Calculated change in volume per atom and distance to the site's neighbours of point defects in crystals that contain selenium

We calculate the change in volume per atom and distance to the site's neighbours of 9 point defects in crystals that contain selenium with rev-vdW-DF2 in VASP 6.6.1, and the following table reports the results.

```
crystal,crystal structure,defect,change in volume (%),mean distance to neighbours (Å)
TaMoSe2S2,P-6m2,"Bi-doped, cell of 24 atoms",4.45,2.70
Mo4Se7S,P3m1,"W-doped, cell of 36 atoms",0.06,2.54
W2SeS3,P2_1/m,8.33% N,-1.06,2.01
WMoSe4,P-6m2,"In-doped, cell of 24 atoms",3.15,2.68
Pt4Se7S,Pm,"Fe-doped, cell of 24 atoms",-2.31,2.38
SnSe,Pnma,25% Al,-3.26,2.56
TiMo3Te5Se3,P3m1,"Br-doped, cell of 36 atoms",0.18,2.65
MnSb2Se4,C2/m,25% Ti,-2.12,2.60
Ga2SeS,R3m,"Cl-doped, cell of 32 atoms",0.66,2.63
```

For the change in volume per atom, Bi-doped TaMoSe2S2 marks the upper end of the table at 4.45 %, and SnSe with 25% Al marks the lower end at -3.26 %. As a rule, though not without exception, the crystals with the larger distance to the site's neighbours also show the larger change in volume per atom.

Compare SnSe with 25% Al with W2SeS3 with 8.33% N. The distance to the site's neighbours of SnSe with 25% Al is larger (2.56 Å against 2.01 Å), while its change in volume per atom is smaller (-3.26 % against -1.06 %). If we separate the 4 crystals that contain molybdenum from the rest, their mean change in volume per atom is 1.96 %, against -1.62 % for the remainder.